Here are 13 point defects in crystals that contain iron with their density of states near the Fermi level and maximum atomic spin moment, all calculated with PBEsol in VASP.

| crystal | crystal structure | defect | DOS within 0.4 eV of the Fermi level (states/eV per atom) | max. spin moment of an atom (μB) |
|---|---|---|---|---|
| In2FeS4 | spinel | Se-doped, cell of 28 atoms | 0.39 | 3.183 |
| ZnFe2Ni3 | P4/mmm | 16.7% Pt | 0.72 | 2.647 |
| SrFe2As2 | I4/mmm | As-on-Fe antisite, cell of 25 atoms | 0.80 | 0.867 |
| Fe2B | I4/mcm | H interstitial, cell of 25 atoms | 0.83 | 1.733 |
| Fe | bcc | Nb-doped, cell of 32 atoms | 0.88 | 2.295 |
| Fe3Sn | Fm-3m | Pb-doped, cell of 32 atoms | 0.89 | 2.566 |
| Fe2Ni | I4/mmm | 10% Co | 0.90 | 2.471 |
| Fe3N | P6_322 | C-doped, cell of 24 atoms | 0.91 | 1.962 |
| MnFe3Ni12 | P4/mmm | far pair of Co dopants, cell of 16 atoms | 0.91 | 2.940 |
| FeNi3 | Cu3Au type | Hf-doped, cell of 32 atoms | 0.93 | 2.829 |
| Fe2P | P-62m | 5.56% Ni | 0.94 | 2.106 |
| FePd3 | Cu3Au type | Pd-on-Fe antisite, cell of 32 atoms | 1.01 | 3.259 |
| Mn3Fe3Si2 | P-6m2 | 16.7% Ga | 1.13 | 1.521 |

The As-on-Fe antisite in SrFe2As2 has the smallest maximum atomic spin moment, 0.867 μB, and the Pd-on-Fe antisite in FePd3 the largest, 3.259 μB. I see no clear relation between the density of states near the Fermi level and the maximum atomic spin moment in this table.